This table covers 12 crystals of space group Cm. Their band gaps were obtained from calculations with PBE+D3 in CP2K. The geometries used here come from an earlier relaxation with PBE. The mean atomic mass is not a calculated result but follows directly from the chemical formula.

| crystal | band gap (eV) | mean atomic mass (u) |
|---|---|---|
| Al4B3P7 | 0.89 | 25.51 |
| Li4SiGeS6 | 2.31 | 26.74 |
| Si6GeSnC8 | 0.85 | 28.50 |
| SiGeN2O | 3.39 | 28.95 |
| Al6Ga2P7N | 0.60 | 33.26 |
| Al2Ga3InN6 | 1.62 | 38.50 |
| GaAlP2 | 1.68 | 39.66 |
| GaInP2 | 0.85 | 61.62 |
| In3AsPN | 0.00 | 77.39 |
| AlGaIn2Se6 | 0.49 | 80.02 |
| Cd3HgSe2S2 | 0.30 | 94.99 |
| Bi3SbTe5Se | 0.51 | 146.57 |

Among the crystals listed, SiGeN2O has the largest band gap, at 3.39 eV, and In3AsPN the smallest band gap, at 0.00 eV. A larger band gap tends to go with a lower mean atomic mass, although not in every case. GaAlP2 has a larger band gap than Si6GeSnC8 (1.68 eV against 0.85 eV), yet its mean atomic mass is higher, at 39.66 u against 28.50 u. The mean band gap is 2.18 eV for the 3 crystals that contain germanium and 0.77 eV for all other crystals in the table.